# Calculated surface energy and mean nearest-neighbour distance of films with (11-20) faces that contain carbon

This table summarizes surface energy and mean nearest-neighbour distance of 7 films with (11-20) faces that contain carbon, as computed at the PET-OMat-S level with UPET.

```
crystal          crystal structure   film  surface energy (J/m²)  mean nearest-neighbour distance (Å)
CaBe2CS(11-20)                P3m1  6.9 Å                   0.58                                 1.91
Ta2W2CN3(11-20)               P3m1  5.8 Å                   2.46                                 2.09
ZrHfC2(11-20)                 R-3m  8.3 Å                   3.21                                 2.24
TaSi2C3(11-20)                P3m1  5.6 Å                   0.57                                 1.76
Si2GeC(11-20)               P6_3mc  6.9 Å                   0.35                                 2.00
Si6GeC(11-20)                  R3m  9.2 Å                   1.17                                 2.18
HfNbW2C3(11-20)                R3m  7.9 Å                   2.71                                 2.10
```

Among all entries, ZrHfC2(11-20) has the largest mean nearest-neighbour distance at 2.24 Å, while TaSi2C3(11-20) has the smallest at 1.76 Å. The data show a tendency for mean nearest-neighbour distance to be larger where surface energy is higher. This does not hold for CaBe2CS(11-20) and Si2GeC(11-20): CaBe2CS(11-20) has the higher surface energy (0.58 J/m² against 0.35 J/m²), but its mean nearest-neighbour distance is smaller (1.91 Å against 2.00 Å).